# A table of crystals of space group P3m1 with their Debye temperature and elastic constant C13

For 13 crystals of space group P3m1, the table gives the Debye temperature and elastic constant C13. These are calculated values, obtained with PBE in SIESTA. We include the mean atomic mass for reference. It comes from the chemical formula, not from the calculations.

\begin{tabular}{lrrr}
\hline
crystal & mean atomic mass (u) & elastic Debye temperature (K) & C13 (GPa) \\
\hline
GaAlSb2 & 85.1 & 258 & 19.64 \\
Si3Ge & 39.2 & 514 & 27.30 \\
Si3Sn & 50.7 & 406 & 27.87 \\
GaAlAs2 & 61.6 & 349 & 27.94 \\
Mg3Zn2CdSe6 & 65.8 & 234 & 33.57 \\
GaAlP2 & 39.7 & 464 & 34.23 \\
Cd6SeS5 & 76.1 & 212 & 37.42 \\
MgZn2CdS4 & 49.5 & 280 & 38.92 \\
ZnHgS2 & 82.5 & 221 & 40.99 \\
MgHgNF & 64.5 & 242 & 44.65 \\
AlIn3N4 & 53.4 & 419 & 79.22 \\
YScAlN3 & 33.8 & 719 & 87.61 \\
YScN2 & 40.5 & 452 & 92.25 \\
\hline
\end{tabular}

The mean atomic mass and the Debye temperature tend to move in opposite directions: crystals with a higher mean atomic mass usually have a lower Debye temperature. One exception: GaAlSb2 has a higher mean atomic mass than Mg3Zn2CdSe6 (85.1 u against 65.8 u), while its Debye temperature is higher (258 K against 234 K). A clear trend appears in GaAlP2 464 K, GaAlAs2 349 K, GaAlSb2 258 K: as one element moves down its group, the Debye temperature goes down at each step. The Debye temperature ranges from 212 K for Cd6SeS5 up to 719 K for YScAlN3. The mean Debye temperature is 238 K for the 3 crystals that contain sulfur and 406 K for all the others.